# Table: longitudinal speed of sound, shear modulus and Debye temperature of crystals of three elements

Below: longitudinal speed of sound, shear modulus and Debye temperature for 18 crystals of three elements, as calculated with MACE-MPA-0+D3(BJ) in MACE 0.3.16.

```json
[
  {"crystal": "Si5PbN8 (R-3m)", "longitudinal speed of sound (km/s)": 9.145, "shear modulus (GPa)": 178, "elastic Debye temperature (K)": 864},
  {"crystal": "BaSnO3 (cubic perovskite)", "longitudinal speed of sound (km/s)": 6.050, "shear modulus (GPa)": 88, "elastic Debye temperature (K)": 479},
  {"crystal": "Ta3SbO10 (Pm)", "longitudinal speed of sound (km/s)": 6.548, "shear modulus (GPa)": 78, "elastic Debye temperature (K)": 464},
  {"crystal": "MgHfO3 (R32)", "longitudinal speed of sound (km/s)": 6.010, "shear modulus (GPa)": 78, "elastic Debye temperature (K)": 482},
  {"crystal": "SrTiO3 (R3m)", "longitudinal speed of sound (km/s)": 6.938, "shear modulus (GPa)": 76, "elastic Debye temperature (K)": 560},
  {"crystal": "Ce3ZrO8 (P4/mmm)", "longitudinal speed of sound (km/s)": 6.520, "shear modulus (GPa)": 71, "elastic Debye temperature (K)": 457},
  {"crystal": "TaCuO3 (R-3c)", "longitudinal speed of sound (km/s)": 5.961, "shear modulus (GPa)": 70, "elastic Debye temperature (K)": 424},
  {"crystal": "AlInO3 (C2/m)", "longitudinal speed of sound (km/s)": 6.693, "shear modulus (GPa)": 66, "elastic Debye temperature (K)": 514},
  {"crystal": "LiInO2 (R-3m)", "longitudinal speed of sound (km/s)": 5.430, "shear modulus (GPa)": 52, "elastic Debye temperature (K)": 445},
  {"crystal": "HfGeO4 (P2_1/m)", "longitudinal speed of sound (km/s)": 4.356, "shear modulus (GPa)": 42, "elastic Debye temperature (K)": 346},
  {"crystal": "Ga6AsP5 (Cm)", "longitudinal speed of sound (km/s)": 5.659, "shear modulus (GPa)": 41, "elastic Debye temperature (K)": 373},
  {"crystal": "Mg2SnTe3 (Immm)", "longitudinal speed of sound (km/s)": 3.810, "shear modulus (GPa)": 26, "elastic Debye temperature (K)": 238},
  {"crystal": "SiGeO4 (I-4)", "longitudinal speed of sound (km/s)": 4.402, "shear modulus (GPa)": 23, "elastic Debye temperature (K)": 368},
  {"crystal": "CaZn3O4 (Amm2)", "longitudinal speed of sound (km/s)": 5.520, "shear modulus (GPa)": 23, "elastic Debye temperature (K)": 314},
  {"crystal": "In2SeS (Pmn2_1)", "longitudinal speed of sound (km/s)": 3.380, "shear modulus (GPa)": 18, "elastic Debye temperature (K)": 203},
  {"crystal": "NaLiS2 (P-6m2)", "longitudinal speed of sound (km/s)": 4.792, "shear modulus (GPa)": 12, "elastic Debye temperature (K)": 295},
  {"crystal": "Li2AgI3 (Cmc2_1)", "longitudinal speed of sound (km/s)": 2.445, "shear modulus (GPa)": 4, "elastic Debye temperature (K)": 99},
  {"crystal": "Cs2GeI6 (Fm-3m)", "longitudinal speed of sound (km/s)": 1.864, "shear modulus (GPa)": 4, "elastic Debye temperature (K)": 84}
]
```

The table showed a tendency for the Debye temperature to be higher in crystals whose longitudinal speed of sound was higher. One case ran the other way: Ta3SbO10, with the higher longitudinal speed of sound (6.548 km/s against 6.010 km/s for MgHfO3), had a Debye temperature of 464 K, lower than the 482 K of MgHfO3. The highest longitudinal speed of sound in the table was found for Si5PbN8, at 9.145 km/s. The lowest longitudinal speed of sound was that of Cs2GeI6, at 1.864 km/s.